Net spin moments per atom in a set of crystals that contain zirconium

The following table contains calculated values: the net spin moments per atom of 8 crystals that contain zirconium, obtained with HSE06 in the unnamed plane-wave code. The crystal structures had been relaxed with PBE before these calculations. The mean atomic mass is not a result of the calculations. It follows directly from the chemical formula.

\begin{tabular}{lrrr}
\hline
crystal & structure & mean atomic mass (u) & net moment per atom (μB) \\
\hline
Zr2TiSe6 & Immm & 78.24 & 0.1 \\
ZrRuPb2O6 & P4/mmm & 70.27 & 0.2 \\
ZrHfCrN3 & P3m1 & 60.62 & 0.0 \\
ZrNbCrN3 & P3m1 & 46.36 & 0.0 \\
ZrMn2WO8 & Amm2 & 42.74 & 0.7 \\
ZrVN2 & Pmm2 & 42.55 & 0.3 \\
SrZrFe2O6 & P4/mmm & 38.65 & 1.0 \\
ZrCrSiN3 & P3m1 & 35.55 & 0.0 \\
\hline
\end{tabular}

Knowing the net spin moment per atom of a crystal in this table does not allow a reliable estimate of its mean atomic mass. Of the crystals in the table, 3 contain oxygen. Their mean net spin moment per atom is 0.6 μB, and that of the others 0.1 μB.

These calculations do not determine whether every crystal listed can be made. Several exist only on paper.